Computed density of states near the Fermi level, surface energy and mean nearest-neighbour distance of films that contain indium

The table below lists the density of states near the Fermi level, surface energy and mean nearest-neighbour distance of 11 films that contain indium, calculated with PBEsol in the unnamed code.

| crystal | crystal structure | film | DOS within 0.2 eV of the Fermi level (states/eV per atom) | surface energy (J/m²) | mean nearest-neighbour distance (Å) |
|---|---|---|---|---|---|
| InNi3(0001) | P6_3/mmc | 4.2 Å | 1.33 | 1.7 | 2.46 |
| InNiAg(100) | I4mm | 7.9 Å | 0.59 | 1.3 | 2.59 |
| Y4InAgHg2(11-20) | R-3m | 7.8 Å | 1.06 | 1.0 | 3.09 |
| In3Au2Sn(10-11) | R-3m | 12.0 Å | 0.39 | 0.7 | 2.80 |
| In4CuAg(100) | I422 | 10.2 Å | 0.45 | 0.7 | 2.72 |
| In2CuAu3(110) | P4mm | 10.0 Å | 0.34 | 0.6 | 2.78 |
| InP(001) | rock salt | 16.4 Å | 0.58 | 0.5 | 2.70 |
| InAu3BiSb(010) | P2_1/m | 4.1 Å | 0.43 | 0.5 | 2.73 |
| GaIn(110) | CsCl type | 10.0 Å | 0.46 | 0.4 | 2.99 |
| In2AuSb3(010) | Imm2 | 14.0 Å | 0.40 | 0.4 | 2.72 |
| InCu3O2(0001) | R-3m | 9.7 Å | 0.05 | 0.2 | 1.91 |

No crystal here exceeds InNi3(0001) in surface energy, and none falls below InCu3O2(0001), whose value of 0.2 J/m² compares with 1.7 J/m² for InNi3(0001). As a rule, though with exceptions, a crystal whose density of states near the Fermi level is higher also has a higher surface energy. Among the crystals that break the pattern are GaIn(110) and In3Au2Sn(10-11), where a higher density of states near the Fermi level for GaIn(110) (0.46 states/eV per atom against 0.39 states/eV per atom) goes with a lower surface energy (0.4 J/m² against 0.7 J/m²).